### Sheets that contain sulfur: minimum direct gap, electron affinity and ionisation energy

Listed below are 9 sheets that contain sulfur with their minimum direct gap, electron affinity and ionisation energy, each worked out in VASP with HSE03. Before these calculations, all structures were relaxed with PBE+D3(BJ).

| crystal | form | minimum direct gap (eV) | electron affinity (eV) | ionisation energy (eV) |
|---|---|---|---|---|
| ZrSnS4 | single layer | 1.62 | 6.135 | 7.0 |
| MoS2 | turned 180°, S over a hollow | 2.19 | 4.060 | 5.7 |
| GaS | single layer | 3.49 | 3.590 | 6.7 |
| SnS2 | 2 layers | 2.38 | 5.052 | 7.2 |
| HfSeS | 2 layers | 2.16 | 4.964 | 6.1 |
| PtS2 | single layer | 2.67 | 4.434 | 7.0 |
| Bi2S3 | single layer | 1.89 | 5.185 | 6.8 |
| GeSnSe2S2 | 2 layers | 0.90 | 5.423 | 6.2 |
| InS | turned 180°, S over a hollow | 2.07 | 4.405 | 6.4 |

Of all the crystals in the table, GaS has the largest minimum direct gap at 3.49 eV, while GeSnSe2S2 has the smallest minimum direct gap at 0.90 eV. If you sort the crystals by minimum direct gap, the electron affinity generally falls as you go, if not at every single step. Not every crystal fits, though. SnS2 has a larger minimum direct gap than InS (2.38 eV against 2.07 eV), yet a larger electron affinity (5.052 eV against 4.405 eV). PtS2 and MoS2 also go against the trend: PtS2 has the larger minimum direct gap (2.67 eV against 2.19 eV), yet its electron affinity of 4.434 eV is larger than the 4.060 eV of MoS2.